Crystals of two elements: minimum direct gaps

The minimum direct gaps listed here for 8 crystals of two elements are calculated values (WC, FLEUR). All crystal structures had been relaxed with r2SCAN before these calculations. The mean atomic mass is not a calculated result but follows from the formula.

```
crystal             mean atomic mass (u)  minimum direct gap (eV)
Na3Sb (P6_3/mmc)                    47.7                     0.42
MgS2 (P6_3/mmc)                     29.5                     0.95
MgTe2 (Pa-3)                        93.2                     1.11
SiGe (zinc blende)                  50.4                     1.58
Li3Sb (P6_3/mmc)                    35.6                     1.75
CdCl2 (Pnnm)                        61.1                     2.57
CaH2 (rutile)                       14.0                     2.70
LaCl3 (P6_3/m)                      61.3                     3.86
```

No consistent trend links minimum direct gap and mean atomic mass in these data. LaCl3 has the largest minimum direct gap in the table (3.86 eV), and Na3Sb has the smallest minimum direct gap (0.42 eV).